## Table of density of states near the Fermi level and maximum atomic spin moment for point defects in crystals that contain silicon

This entry gives density of states near the Fermi level and maximum atomic spin moment for 8 point defects in crystals that contain silicon. The values come from LAK calculations in VASP 6.6.1. Before these calculations, all structures had been relaxed with PBEsol.

| crystal | crystal structure | defect | DOS within 0.4 eV of the Fermi level (states/eV per atom) | max. spin moment of an atom (μB) |
|---|---|---|---|---|
| VSi5C6 | P-4m2 | 10% Sb | 0.17 | 1.2 |
| V2CoNiSi2 | R3m | V-on-Si antisite (next to 1 Co and 3 Ni), cell of 24 atoms | 0.32 | 1.9 |
| Co3NiSi4 | P4/mmm | 16.7% Fe | 0.32 | 1.5 |
| Co5Ru2Si2Ge2 | P3m1 | 20% Al | 0.50 | 2.0 |
| LaMnSi2 | Cmcm | Si vacancy (3-fold site), cell of 31 atoms | 0.53 | 3.3 |
| ScMnSi | P-62m | 16.7% As | 0.53 | 3.0 |
| CoRuSi | P-62m | 16.7% Ni | 0.59 | 1.8 |
| Nb3Co3Si2Ge | P-6 | 25% Ga | 0.61 | 1.4 |

Sorting by maximum atomic spin moment does not put the density of states near the Fermi level in any clear order.